The values of density and elastic constant C12 below were calculated, not measured. They cover 7 crystals of space group P4/mmm and were obtained with PET-OMat-S in UPET.

```
crystal,density (g/cm³),C12 (GPa)
Li2GaPTe,3.967,66.5
TiAl2Ag,5.356,69.3
SrFe2SnO6,5.820,106.4
KGdIr2S6,6.303,68.3
Ga2PdPt,11.998,135.9
PtIrSi2,13.105,191.5
NiPt2Re,18.374,266.5
```

As a tendency, a higher elastic constant C12 goes with a higher density. The tendency does not hold for TiAl2Ag and KGdIr2S6. TiAl2Ag has a higher elastic constant C12 (69.3 GPa vs. 68.3 GPa). Its density is nonetheless lower (5.356 g/cm³ vs. 6.303 g/cm³). The 3 crystals that contain platinum have a mean elastic constant C12 of 198.0 GPa. The others average 77.6 GPa.

Some of these crystals exist only on paper. Calculations like these cannot show which of them can be made.